### Computed Fermi velocity, density of states near the Fermi level and volume per atom of selected crystals that contain cadmium

This table collects calculated Fermi velocity, density of states near the Fermi level and volume per atom for 19 crystals that contain cadmium, obtained with LDA in CP2K. The mean atomic mass was not calculated with the method above. It follows from the chemical formula.

```
crystal,structure,mean Fermi velocity (×10⁵ m/s),mean atomic mass (u),DOS within 0.2 eV of the Fermi level (states/eV per atom),volume per atom (Å³)
CdSnAs2,R3m,4.095,95.2,0.180,27.419
ZnCdSeS,Amm2,4.587,72.2,0.234,19.680
Cd2Ge,antifluorite,9.805,99.1,0.241,22.108
MgCdAg2,Heusler,14.182,88.1,0.252,17.477
CdTe,NiAs type,5.017,120.0,0.255,26.999
Cd2TeS,P4/mmm,5.405,96.1,0.257,23.268
Ca2CdSb,Amm2,4.811,78.6,0.287,27.840
CdSe,rock salt,4.547,95.7,0.330,21.900
CdSiSb2,R3m,4.476,96.0,0.341,29.851
ZrCdAg2,Heusler,5.725,104.8,0.361,18.021
CdSiAs2,P3m1,3.930,72.6,0.383,23.860
CdSiSb2,P3m1,4.282,96.0,0.435,29.657
CdTe2C,R3m,5.048,94.9,0.445,23.320
Mg2Cd,antifluorite,9.898,53.7,0.464,24.317
ZnCdTe2,R-3m,6.049,108.2,0.469,24.443
HgCdTe2,P4/mmm,7.115,142.1,0.469,26.657
CdSnAs2,R-3m,8.022,95.2,0.533,21.811
CdCoB2,Amm2,2.987,48.2,0.554,10.549
YCdAg2,Heusler,5.263,104.3,0.653,19.604
```

The density of states near the Fermi level ranges from 0.180 states/eV per atom for CdSnAs2 (R3m) to 0.653 states/eV per atom for YCdAg2. Comparing the volume per atom with the density of states near the Fermi level across the table reveals no clear pattern. The volume per atom is almost equal for ZnCdSeS and YCdAg2, at 19.680 Å³ and 19.604 Å³, while the density of states near the Fermi level differs clearly, at 0.234 states/eV per atom and 0.653 states/eV per atom.